### Values of lattice parameter b, lattice parameter c, minimum direct gap and density in crystals of space group P2_1/c that contain chlorine

This table covers 6 crystals of space group P2_1/c that contain chlorine. Their lattice parameter b, lattice parameter c, minimum direct gap and density were obtained from calculations with r2SCAN in VASP 6.6.1.

| crystal | b (Å) | c (Å) | minimum direct gap (eV) | density (g/cm³) |
|---|---|---|---|---|
| KAuCl4 | 6.39 | 12.2265 | 1.628 | 3.697 |
| RbAuCl4 | 6.56 | 12.3721 | 1.668 | 3.865 |
| K2TiCl6 | 6.94 | 12.0453 | 2.524 | 2.366 |
| K2SnCl6 | 7.20 | 12.1986 | 3.400 | 2.672 |
| Na3YCl6 | 7.25 | 12.0462 | 5.818 | 2.482 |
| K2TeCl6 | 7.58 | 12.1439 | 3.166 | 2.591 |

Among the crystals listed, RbAuCl4 has the largest lattice parameter c, at 12.3721 Å, and K2TiCl6 the smallest lattice parameter c, at 12.0453 Å. Every crystal holds the same position whether the table is sorted by density or by lattice parameter c.